## Table of distance to the site's neighbours, change in volume per atom and substitution energy for point defects in crystals that contain calcium

This table covers 6 point defects in crystals that contain calcium. For each crystal it gives the distance to the site's neighbours, change in volume per atom and substitution energy. The values come from calculations with LDA, run in CP2K.

```
crystal	crystal structure	defect	mean distance to neighbours (Å)	change in volume (%)	substitution energy (eV)
CaSi2	R-3m	Y-doped, cell of 36 atoms	3.00	-0.752	-0.312
CaAl2	cubic Laves	Pb-doped, cell of 48 atoms	2.90	1.105	0.112
CaCd2P2	P-3m1	C-doped, cell of 30 atoms	2.54	-2.370	3.976
Ca3GeO	Pm-3m	S-doped, cell of 40 atoms	2.51	4.389	4.035
CaF2	fluorite	Cr-doped, cell of 24 atoms	2.26	-1.480	6.404
Ca3BN3	P4/mmm	C-doped, cell of 28 atoms	1.41	-0.010	3.827
```

Among these crystals, the distance to the site's neighbours is largest for Y-doped CaSi2 (3.00 Å). It is smallest for C-doped Ca3BN3 (1.41 Å). The table shows a tendency. The distance to the site's neighbours mostly falls as the substitution energy grows. Compare S-doped Ca3GeO with C-doped Ca3BN3. The substitution energy is higher for S-doped Ca3GeO (4.035 eV against 3.827 eV). The distance to the site's neighbours is larger for S-doped Ca3GeO (2.51 Å against 1.41 Å). This runs against the tendency. We consider neutral defects only. Each energy assumes that atoms are exchanged with the pure elements.